Debye temperature and longitudinal speed of sound of crystals of four elements, calculated values

The following table reports calculated Debye temperature and longitudinal speed of sound for 9 crystals of four elements. The calculations were made with SevenNet-0, and SevenNet was used throughout.

```
crystal,structure,elastic Debye temperature (K),longitudinal speed of sound (km/s)
Al4CoNi2Ru,R-3m,387.38,6.0
CoRuSiGe,P4mm,223.59,5.0
AlGa5Sb5P,Cm,206.86,3.7
Mg3HgSe2S2,P3m1,222.42,4.1
Ta3Nb3As2P4,Imm2,339.86,5.3
ZrVCN,R3m,465.36,7.0
Ca2MgSbN,P4/mmm,366.18,5.5
La2SiGeO7,Cm,362.23,5.7
TiMo2Si2C5,R3m,401.76,7.3
```

The highest longitudinal speed of sound in the table belongs to TiMo2Si2C5 (7.3 km/s). The lowest is that of AlGa5Sb5P (3.7 km/s). Taken as a whole, the table shows a higher Debye temperature for crystals whose longitudinal speed of sound is higher. The tendency does not hold for La2SiGeO7 and Ca2MgSbN. With a longitudinal speed of sound of 5.7 km/s, La2SiGeO7 lies above Ca2MgSbN at 5.5 km/s, yet the Debye temperature of La2SiGeO7 is lower, with 362.23 K against 366.18 K.